The entries in the table are the change in volume per atom and substitution energy of 13 copper-doped crystals, computed with PET-OMat-S in UPET 0.3.1.

```
crystal     crystal structure                                                             defect  change in volume (%)  substitution energy (eV)
MnB2                   P6/mmm                                         Cu-doped, cell of 24 atoms                  1.59                       2.7
CoP3                     Im-3                                         Cu-doped, cell of 32 atoms                  1.40                       2.5
CoNiB2                   C2/m                                         Cu-doped, cell of 24 atoms                  0.78                       1.2
ScNi2             cubic Laves                                         Cu-doped, cell of 24 atoms                  0.65                       0.4
AlNi                   P4/mmm  Cu-doped, −1% biaxial strain in the (001) plane, cell of 32 atoms                  0.42                       0.8
Co                        fcc                                         Cu-doped, cell of 27 atoms                  0.19                       0.3
Li4TiNb3                 R-3m  Cu-doped, −1% biaxial strain in the (111) plane, cell of 32 atoms                 -0.12                      -1.1
ZnIn2S4                spinel                                         Cu-doped, cell of 28 atoms                 -0.45                       1.4
KPt2Se3                  R-3m                                         Cu-doped, cell of 24 atoms                 -0.57                       1.6
AuPt                  WC type                                         Cu-doped, cell of 36 atoms                 -0.96                      -0.4
HfO2                 P4_2/nmc                                         Cu-doped, cell of 24 atoms                 -2.10                      11.8
ZnCd2HgSe4                 Cm                                         Cu-doped, cell of 32 atoms                 -2.34                       0.4
CdAl2O4                spinel                                         Cu-doped, cell of 28 atoms                 -2.50                       1.4
```

If the crystals are sorted by substitution energy, their change in volume per atom shows no clear pattern. The highest substitution energy in the table belongs to Cu-doped HfO2 (11.8 eV), the lowest to Cu-doped Li4TiNb3 (-1.1 eV). All defects are taken to be neutral. Their energies are given for atoms exchanged with the pure elements.